**Antimony vacancies: calculated outward shift of the neighbours and maximum shift of a host atom**

For 14 antimony vacancies, the following table gives the outward shift of the neighbours and maximum shift of a host atom. These values come from calculations with PBEsol, carried out in VASP 6.6.1.

\begin{tabular}{lrrrr}
\hline
crystal & crystal structure & defect & mean outward shift of neighbours (Å) & max. shift of a host atom (Å) \\
\hline
Ga2InBi2Sb & P3m1 & Sb vacancy, cell of 23 atoms & -0.53 & 0.97 \\
AlGa4Sb5 & R3m & Sb vacancy (site 1 of 5), cell of 29 atoms & -0.51 & 0.79 \\
In5Sb2P3 & Cm & Sb vacancy (site 2 of 2), cell of 29 atoms & -0.44 & 0.64 \\
AlGa2SbP2 & P3m1 & Sb vacancy, cell of 23 atoms & -0.40 & 0.68 \\
Al2BiSb & Pm & Sb vacancy (site 1 of 3), cell of 23 atoms & -0.30 & 0.86 \\
AlGa2Sb3 & P3m1 & Sb vacancy (next to 4 Ga), cell of 23 atoms & -0.29 & 0.92 \\
Al3GaSb2As2 & Pm & Sb vacancy (site 1 of 2), cell of 31 atoms & -0.23 & 0.63 \\
InAlSb2 & P-4m2 & Sb vacancy, +1\% biaxial strain in the (001) plane, cell of 31 atoms & -0.21 & 0.73 \\
LaAgSb2 & P4/nmm & Sb vacancy (4-fold site), cell of 31 atoms & -0.18 & 0.19 \\
Sb & R-3m & Sb vacancy, −2\% biaxial strain in the (0001) plane, cell of 31 atoms & -0.13 & 0.37 \\
VCoSb & half-Heusler & Sb vacancy, cell of 23 atoms & -0.11 & 0.17 \\
NaTlSb2Te4 & P-1 & Sb vacancy, cell of 31 atoms & -0.10 & 0.35 \\
LiSb & P4/mmm & Sb vacancy, cell of 31 atoms & -0.03 & 0.08 \\
YNiSb & half-Heusler & Sb vacancy, cell of 23 atoms & 0.15 & 0.15 \\
\hline
\end{tabular}

On the whole, the outward shift of the neighbours and the maximum shift of a host atom move in opposite directions: where the outward shift of the neighbours is larger, the maximum shift of a host atom is mostly smaller, with some exceptions. A counterexample is provided by the Sb vacancy in AlGa2Sb3, whose outward shift of the neighbours of -0.29 Å is larger than the -0.44 Å of the Sb vacancy in In5Sb2P3, while its maximum shift of a host atom (0.92 Å) is nevertheless larger than the 0.64 Å of the Sb vacancy in In5Sb2P3. The Sb vacancy in Ga2InBi2Sb stands out with a maximum shift of a host atom of 0.97 Å, the largest in the table, while the maximum shift of a host atom of the Sb vacancy in LiSb, at 0.08 Å, is the smallest.